This table holds distance to the site's neighbours, density of states near the Fermi level and change in volume per atom of 12 point defects in crystals that contain tantalum, all worked out by calculation in Quantum ESPRESSO with rev-vdW-DF2.

| crystal | crystal structure | defect | mean distance to neighbours (Å) | DOS within 0.4 eV of the Fermi level (states/eV per atom) | change in volume (%) |
|---|---|---|---|---|---|
| TaMoS4 | P-6m2 | Te-doped, cell of 24 atoms | 2.7948 | 0.32 | 3.48 |
| TaWTe4 | P-6m2 | Sb-doped, cell of 24 atoms | 2.9549 | 0.60 | 3.13 |
| TaMoTe2S2 | P-6m2 | Ga-doped, cell of 24 atoms | 2.5461 | 0.71 | 2.32 |
| TaWS4 | P-6m2 | Br-doped, cell of 24 atoms | 2.6710 | 0.25 | 1.41 |
| TaW3S8 | Pmm2 | Nb-doped, cell of 24 atoms | 2.4578 | 0.41 | 1.00 |
| TaWTeS3 | P3m1 | 8.33% Cl | 2.5769 | 0.31 | 0.27 |
| TaMo3S8 | P-6m2 | P-doped, cell of 36 atoms | 2.4270 | 0.29 | −0.42 |
| TaMoTeSe3 | P3m1 | P-doped, cell of 24 atoms | 2.4288 | 0.44 | −0.45 |
| Ta3MoSe8 | Cm | 12.5% P | 2.4530 | 0.59 | −1.02 |
| TaWTe2Se2 | P3m1 | Cl-doped, cell of 24 atoms | 2.5239 | 0.49 | −1.91 |
| ZrTaTe4 | P-3m1 | 25% Br | 2.8002 | 0.55 | −2.86 |
| TaWSe4 | P-6m2 | 25% As, +0.5% biaxial strain in the (0001) plane | 2.5317 | 0.63 | −5.26 |

The change in volume per atom and the density of states near the Fermi level show no obvious connection here. At the top of the range in density of states near the Fermi level stands Ga-doped TaMoTe2S2, with 0.71 states/eV per atom. At the bottom stands Br-doped TaWS4, with 0.25 states/eV per atom.